Calculations with MACE-MPA-0+D3(BJ) in MACE gave the minimum optical phonon frequency, formation energy and maximum zone-centre phonon frequency without LO shift of 12 crystals of three elements, which the table reports. The mean atomic mass requires no calculation. It is fixed by the formula.

| crystal | structure | min. optical phonon at Γ (cm⁻¹) | mean atomic mass (u) | formation energy (eV/atom) | max. phonon at Γ, no LO shift (cm⁻¹) |
|---|---|---|---|---|---|
| LiBiO2 | P4mm | 206.7 | 62.0 | -1.6335 | 492 |
| NbAlO4 | Pnc2 | 132.2 | 30.6 | -2.9164 | 849 |
| HfGeO4 | Cmmm | 121.2 | 52.5 | -2.7547 | 781 |
| AlNO4 | P3_121 | 84.1 | 17.5 | -1.1642 | 986 |
| Zr3TiO8 | C222 | 75.3 | 37.5 | -3.4247 | 755 |
| GaIn3P4 | P-43m | 65.6 | 67.3 | -0.2226 | 329 |
| In2BP3 | Imm2 | 59.2 | 55.6 | -0.0176 | 563 |
| Al6GaSb7 | R3m | 27.4 | 77.4 | -0.0899 | 299 |
| GePbP2 | R3m | -25.4 | 85.4 | 0.1771 | 386 |
| LiAsBr4 | C2/m | -32.9 | 66.9 | -1.0829 | 296 |
| Ti2GeO6 | C222 | -67.8 | 29.4 | -2.6598 | 936 |
| AuSO3 | P2_1/m | -390.0 | 55.4 | -0.5886 | 976 |

- Of all entries, GePbP2 has the highest formation energy (0.1771 eV/atom) and Zr3TiO8 the lowest formation energy (-3.4247 eV/atom).
- Ordering the crystals by formation energy shows that the mean atomic mass is generally higher where the formation energy is higher.
- The tendency does not hold for AlNO4 compared with HfGeO4. Although the formation energy of AlNO4 is higher, at -1.1642 eV/atom against -2.7547 eV/atom, its mean atomic mass of 17.5 u is lower than the 52.5 u of HfGeO4.
- In2BP3 and GaIn3P4 form another exception. Of the two, In2BP3 has the higher formation energy, -0.0176 eV/atom against -0.2226 eV/atom, but its mean atomic mass of 55.6 u is lower than the 67.3 u of GaIn3P4.
- For the 7 crystals that contain oxygen, the mean formation energy is -2.1631 eV/atom. The remaining entries average -0.2472 eV/atom.

The table lists phonon frequencies, with imaginary frequencies entered as negative numbers. Any negative entry means the structure is not stable in this arrangement.